# Sheets that contain sulfur compared by mean nearest-neighbour distance and minimum direct gap

We calculated the mean nearest-neighbour distance and minimum direct gap for 18 sheets that contain sulfur with PBEsol in Quantum ESPRESSO 7.5, and the results are listed below.

\begin{tabular}{lrr}
\hline
crystal & mean nearest-neighbour distance (Å) & minimum direct gap (eV) \\
\hline
GeSn2Se3S3 & 2.51 & 1.06 \\
BiSbTe2S & 2.91 & 1.23 \\
ScSbS3 & 2.58 & 1.61 \\
Pt2SeS3 & 2.39 & 1.73 \\
ZnS & 2.22 & 2.64 \\
GeSb2S4 & 2.63 & 0.42 \\
Cu2MoS4 & 2.24 & 1.67 \\
Hf2Se3S & 2.59 & 0.55 \\
Zr4Se3S5 & 2.57 & 0.67 \\
W2SeS3 & 2.42 & 1.84 \\
VReSe2S2 & 2.37 & 1.31 \\
HfSn2Se3S3 & 2.58 & 0.93 \\
AlS & 2.31 & 2.62 \\
In2SeS & 2.58 & 1.84 \\
MgSnP2S6 & 2.18 & 2.28 \\
Hf3SeS5 & 2.57 & 1.67 \\
GaSbTe2S & 2.74 & 0.76 \\
Pt2Se3S & 2.44 & 1.57 \\
\hline
\end{tabular}

Crystals with a larger mean nearest-neighbour distance mostly have a smaller minimum direct gap. Here is one case that does not fit: the mean nearest-neighbour distance is 2.58 Å for In2SeS and 2.37 Å for VReSe2S2, while the minimum direct gap is 1.84 eV for In2SeS and 1.31 eV for VReSe2S2, so In2SeS has the larger minimum direct gap of the two.

BiSbTe2S and Zr4Se3S5 are another exception: BiSbTe2S has the larger mean nearest-neighbour distance (2.91 Å against 2.57 Å), yet its minimum direct gap is larger than that of Zr4Se3S5 (1.23 eV against 0.67 eV). The mean nearest-neighbour distance runs from 2.18 Å for MgSnP2S6 up to 2.91 Å for BiSbTe2S. The mean nearest-neighbour distance is almost equal for ScSbS3 (2.58 Å) and Hf2Se3S (2.59 Å). Their minimum direct gap, however, differs clearly, with 1.61 eV for ScSbS3 and 0.55 eV for Hf2Se3S.